## Crystals of space group P3m1: calculated Debye temperature, volume per atom and minimum optical phonon frequency

The table below lists the Debye temperature, volume per atom and minimum optical phonon frequency of 8 crystals of space group P3m1, which I calculated with PET-OMat-S in UPET.

```
crystal      elastic Debye temperature (K)  volume per atom (Å³)  min. optical phonon at Γ (cm⁻¹)
HfV2WN4                                677                   9.9                             59.3
Si3PbC4                                659                  12.3                             84.3
ZrNb2Mo3N6                             426                  10.9                             79.8
TaNbC                                  412                  14.1                            140.3
TaMoN                                  357                  13.0                             81.1
Al3Ga3SbAs5                            332                  24.7                             37.1
Al3Ga3BiAs5                            293                  25.2                             31.8
In5Ni2Ag2Bi                            158                  21.8                             35.0
```

The lowest Debye temperature belonged to In5Ni2Ag2Bi (158 K) and the highest Debye temperature to HfV2WN4 (677 K). Crystals with a higher Debye temperature mostly had a smaller volume per atom. Si3PbC4 and ZrNb2Mo3N6 did not fit this. The Debye temperature of Si3PbC4 was higher (659 K against 426 K), but its volume per atom was larger, 12.3 Å³ against 10.9 Å³.